How crystals of three elements compare: mean nearest-neighbour distance, c-axis product of resistivity and mean free path, bulk modulus and c-axis Drude plasma energy

This table covers 7 crystals of three elements. Its columns show the mean nearest-neighbour distance, c-axis product of resistivity and mean free path, bulk modulus and c-axis Drude plasma energy. Each value is the result of a calculation with r2SCAN, done in the unnamed code.

```
crystal   structure  mean nearest-neighbour distance (Å)  c-axis product of resistivity and mean free path (×10⁻¹⁶ Ω m²)  bulk modulus (GPa)  c-axis Drude plasma energy (eV)
ZrTaSi2        R-3m                                2.606                                                           13.46               138.9                            4.361
TaAl2Ru3     P4/mmm                                2.625                                                           13.11               236.8                            4.708
AgRhRu2        P3m1                                2.638                                                           11.76               224.6                            5.059
Cu2RhIr        P3m1                                2.578                                                            8.88               230.3                            5.387
W2SiB         P-6m2                                2.339                                                            8.38               266.8                            5.606
AlCuAu2       I-4m2                                2.699                                                           15.47               154.0                            5.608
Al2RhRu      P4/mmm                                2.569                                                           11.84               217.8                            5.929
```

The bulk modulus ranges from 138.9 GPa for ZrTaSi2 up to 266.8 GPa for W2SiB. Sort the crystals by bulk modulus, and the c-axis product of resistivity and mean free path mostly falls as you go. TaAl2Ru3 and AgRhRu2 go against the trend. The bulk modulus is 236.8 GPa for TaAl2Ru3 and 224.6 GPa for AgRhRu2. But the c-axis product of resistivity and mean free path is 13.11 ×10⁻¹⁶ Ω m² for TaAl2Ru3 and 11.76 ×10⁻¹⁶ Ω m² for AgRhRu2, so it is larger for TaAl2Ru3.